**Band gaps for a set of crystals that contain silicon**

The unnamed code was used to compute the band gaps of 14 crystals that contain silicon with HSE03. The table collects the results. The crystal structures were relaxed beforehand with a different method, PBE. The mean atomic mass is bookkeeping. It follows from the formula of each crystal.

| crystal | band gap (eV) | mean atomic mass (u) |
|---|---|---|
| WSiO5 (I4mm) | 2.8 | 41.70 |
| ZrSiC2 (P3m1) | 1.1 | 35.83 |
| Si5Ge3 (Cm) | 0.5 | 44.79 |
| ZnSiO3 (C2/m) | 4.3 | 28.29 |
| ZrSi3O8 (P2/m) | 2.6 | 25.29 |
| VCoSi (half-Heusler) | 1.3 | 45.99 |
| BaNa2Si4 (Ima2) | 1.4 | 42.24 |
| TiSi3C4 (P3m1) | 1.5 | 22.52 |
| K2BaSi4 (Ima2) | 1.5 | 46.84 |
| SiGe3 (Cm) | 0.7 | 61.49 |
| Co2SiO4 (spinel) | 0.0 | 29.99 |
| Cr2MoSi6 (C222) | 0.9 | 40.94 |
| HfSiO4 (F-43m) | 6.0 | 45.10 |
| Zn4SiGeO8 (I-4) | 3.8 | 35.02 |

- Does the mean atomic mass follow the band gap here? Not in any clear way.
- Group the crystals by whether they contain oxygen. The 6 that do have a mean band gap of 3.2 eV. The others have 1.1 eV.
- HfSiO4 has the largest band gap in the table, at 6.0 eV. Co2SiO4 has the smallest, at 0.0 eV.